## Computed lattice parameter a, band gap, maximum zone-centre phonon frequency without LO shift and density of crystals of space group P3m1 that contain phosphorus

The table lists the lattice parameter a, band gap, maximum zone-centre phonon frequency without LO shift and density of 13 crystals of space group P3m1 that contain phosphorus, which we calculate with PBE in Quantum ESPRESSO 7.5. As is usual for PBE, the volumes are slightly too large and the densities slightly too low.

| crystal | a (Å) | band gap (eV) | max. phonon at Γ, no LO shift (cm⁻¹) | density (g/cm³) |
|---|---|---|---|---|
| In3SbP2 | 4.3639 | 0.00 | 296 | 4.949 |
| GaInAsP | 4.1270 | 0.00 | 324 | 4.812 |
| Ga2PN | 3.5522 | 0.00 | 544 | 4.751 |
| Ga3SbP2 | 4.0552 | 0.00 | 342 | 4.594 |
| B3SbP2 | 3.3926 | 0.29 | 778 | 4.316 |
| AlGa2SbP2 | 4.0598 | 0.00 | 410 | 4.078 |
| AlIn2P3 | 4.1008 | 1.04 | 417 | 3.961 |
| Al2SbP | 4.1282 | 0.21 | 402 | 3.409 |
| Al3SbP2 | 4.0534 | 0.37 | 424 | 3.095 |
| Al2AsP | 3.9639 | 1.70 | 404 | 2.994 |
| Al3AsP2 | 3.9457 | 1.37 | 427 | 2.775 |
| Al2BP2N | 3.3968 | 0.00 | 859 | 2.704 |
| Mg2PCl | 3.9523 | 1.80 | 338 | 2.165 |

Going down the group in B3SbP2 0.29 eV, Al3SbP2 0.37 eV, Ga3SbP2 0.00 eV, In3SbP2 0.00 eV, the band gap does not move in one direction only. Crystals with a higher density mostly have a smaller band gap. AlIn2P3 and Al2BP2N run against this tendency: AlIn2P3 has the higher density of the two (3.961 g/cm³ against 2.704 g/cm³), yet its band gap, 1.04 eV, is larger than that of Al2BP2N, 0.00 eV. For the 4 crystals that contain gallium, the mean band gap is 0.00 eV, while the remaining crystals average 0.75 eV.